Using VASP at the r2SCAN level, we obtain the lattice parameter c, minimum optical phonon frequency and Debye temperature for 9 crystals of space group Pmm2. The table below summarizes them.

```
crystal    c (Å)  min. optical phonon at Γ (cm⁻¹)  elastic Debye temperature (K)
TiMoN2    4.9456                           256.67                         892.28
AlGaPN    4.9004                           155.62                         586.49
Al4As3P   5.6183                            91.56                         437.31
AlInAsP   5.7929                            85.41                         346.62
GaInAsP   5.8215                            70.01                         323.67
LuZrHf2   5.6849                            75.25                         262.31
Cd4Te3S   6.3411                            32.92                         172.22
Hg4TeSe3  6.2788                            14.16                         139.64
Hg4Te3S   6.3795                            10.68                         135.01
```

For the Debye temperature, TiMoN2 marks the upper end of the table at 892.28 K, and Hg4Te3S marks the lower end at 135.01 K. As a rule, though not without exception, the crystals with the higher Debye temperature also show the higher minimum optical phonon frequency. One exception concerns GaInAsP and LuZrHf2: GaInAsP has the higher Debye temperature, 323.67 K compared with 262.31 K, but its minimum optical phonon frequency, 70.01 cm⁻¹, is lower than the 75.25 cm⁻¹ of LuZrHf2.